Below are volume per atom and degree of spin polarisation near the Fermi level of 8 crystals of two elements, calculated with PBEsol using the unnamed code. Mean atomic masses are from the formulas, not from the runs.

```
crystal              mean atomic mass (u)  volume per atom (Å³)  degree of spin polarisation (%)
Ni5Pd3 (Pm)                            77                 12.21                               79
Co6Cu (R-3m)                           60                 10.53                               67
FeCo (P2_1/m)                          57                 10.92                               65
CoCu (P2/m)                            61                 10.86                               61
InNi3 (P6_3/mmc)                       73                 12.50                               39
ScFe2 (cubic Laves)                    52                 13.34                               17
GdIr3 (Cu3Au type)                    183                 16.19                               14
CoMo7 (Cmmm)                           91                 14.78                               10
```

A higher degree of spin polarisation near the Fermi level usually goes with a smaller volume per atom. Ni5Pd3 breaks the pattern relative to CoCu, with a higher degree of spin polarisation near the Fermi level (79 % vs 61 %) but a larger volume per atom (12.21 Å³ vs 10.86 Å³). GdIr3 has the largest volume per atom (16.19 Å³), Co6Cu the smallest (10.53 Å³). For the 4 entries that contain cobalt, the volume per atom averages 11.77 Å³. The remaining ones average 13.56 Å³.